7 crystals of space group P4/mmm with their degree of spin polarisation near the Fermi level and formation energy, calculated with PBEsol in CP2K 2026.2.

```json
[
  {"crystal": "TiRuCN", "degree of spin polarisation (%)": 3, "formation energy (eV/atom)": -0.3022},
  {"crystal": "Zn2FeW", "degree of spin polarisation (%)": 7, "formation energy (eV/atom)": 0.1814},
  {"crystal": "La2AlFeO6", "degree of spin polarisation (%)": 57, "formation energy (eV/atom)": -2.8748},
  {"crystal": "NbCo2Ni", "degree of spin polarisation (%)": 57, "formation energy (eV/atom)": -0.2343},
  {"crystal": "ZnCoGe2S4", "degree of spin polarisation (%)": 58, "formation energy (eV/atom)": 0.0203},
  {"crystal": "Mn2CoPd", "degree of spin polarisation (%)": 61, "formation energy (eV/atom)": -0.1075},
  {"crystal": "ZnCoSn2S4", "degree of spin polarisation (%)": 78, "formation energy (eV/atom)": -0.1765}
]
```

Zn2FeW tops the table in formation energy with 0.1814 eV/atom, and La2AlFeO6 comes last with -2.8748 eV/atom. Formation energy and degree of spin polarisation near the Fermi level show no clear relation in this table. For the 3 crystals that contain zinc, the mean formation energy is 0.0084 eV/atom, compared with -0.8797 eV/atom for the rest.